The entries in the table are the substitution energy and density of states near the Fermi level of 12 point defects in crystals that contain scandium, computed with PBE in the unnamed code.

```
crystal,crystal structure,defect,substitution energy (eV),DOS within 0.4 eV of the Fermi level (states/eV per atom)
ScCu,CsCl type,"Ta-doped, cell of 32 atoms",1.35,0.87
Sc8P3I3,C2/m,"Te-doped, cell of 28 atoms",-1.09,0.78
Y3ScCu4,Im-3m,"Sr-doped, cell of 32 atoms",0.54,0.75
La3ScGe3,P-6m2,"Mg-doped, cell of 28 atoms",-0.08,0.60
ScAl,CsCl type,"Au-doped, cell of 32 atoms",-0.48,0.58
ScGaInSb3,I4mm,"Cd-doped, cell of 30 atoms",0.15,0.48
YScCo4B4,P4/mmm,"Zr-doped, cell of 40 atoms",0.08,0.47
Sc6In2CN,Fm-3m,"Ga-doped, cell of 40 atoms",-0.06,0.35
NaSc2AgTe4,P4/mmm,"I-doped, cell of 32 atoms",0.27,0.31
NaSc2AgTe2Se2,P4/mmm,"Ni-doped, cell of 32 atoms",0.15,0.31
ScHf3Al12,P4mm,"Ga-doped, cell of 32 atoms",0.04,0.29
Sc5PN4,R-3m,"S-doped, cell of 40 atoms",1.02,0.18
```

The substitution energy does not follow the density of states near the Fermi level in any recognisable way here. The density of states near the Fermi level ranges from 0.18 states/eV per atom for S-doped Sc5PN4 to 0.87 states/eV per atom for Ta-doped ScCu. All defects are taken to be neutral. Their energies are given for atoms exchanged with the pure elements.